Minimum direct gaps of selected crystals that contain fluorine

For 7 crystals that contain fluorine, the minimum direct gaps given below were computed with VASP at the r2SCAN+D4 level. The crystal structures were relaxed beforehand with r2SCAN+D3(BJ). The mean atomic mass is not a computed quantity but follows directly from the chemical formula.

```
crystal	structure	mean atomic mass (u)	minimum direct gap (eV)
Na4SrTe2F2	P4/mmm	52.5	1.07
HgF	I4/mmm	109.8	2.72
La2SeCl2F2	R-3m	66.5	3.07
PHF2	P2_12_12_1	17.5	3.43
Li2MgHgF6	P4/mmm	35.3	4.32
Li2MgCdF6	P4/mmm	26.5	5.81
Li2MgZnF6	P4/mmm	21.8	6.31
```

The minimum direct gap ranges from 1.07 eV for Na4SrTe2F2 to 6.31 eV for Li2MgZnF6. Crystals with a larger minimum direct gap tend to have a lower mean atomic mass.

One departure from the trend concerns Li2MgCdF6 and PHF2: the minimum direct gap of Li2MgCdF6 is larger (5.81 eV versus 3.43 eV), yet its mean atomic mass (26.5 u) is higher than that of PHF2 (17.5 u). Substitution down a single group, as in Li2MgZnF6 6.31 eV, Li2MgCdF6 5.81 eV, Li2MgHgF6 4.32 eV, lowers the minimum direct gap at each step.